**Mean nearest-neighbour distance and band gap in sheets that contain antimony, computed values**

The table lists 9 sheets that contain antimony. For each one it gives the mean nearest-neighbour distance and band gap. All values were calculated with r2SCAN in VASP 6.6.1.

| crystal | mean nearest-neighbour distance (Å) | band gap (eV) |
|---|---|---|
| SbI2 | 3.328 | 0.0 |
| GaSb | 2.538 | 0.0 |
| GeSb2Se4 | 2.767 | 0.3 |
| InSnSbTe4 | 3.028 | 0.4 |
| SnBiSbSe4 | 2.890 | 0.7 |
| Sc2Sb2Te5S | 2.766 | 1.1 |
| Sn2SbPCl2 | 2.436 | 1.1 |
| YSnSbS4 | 2.747 | 1.1 |
| YSbTe2Se | 2.940 | 1.4 |

Band gap and mean nearest-neighbour distance seem unrelated in this set of crystals. Neither follows the other in a clear way.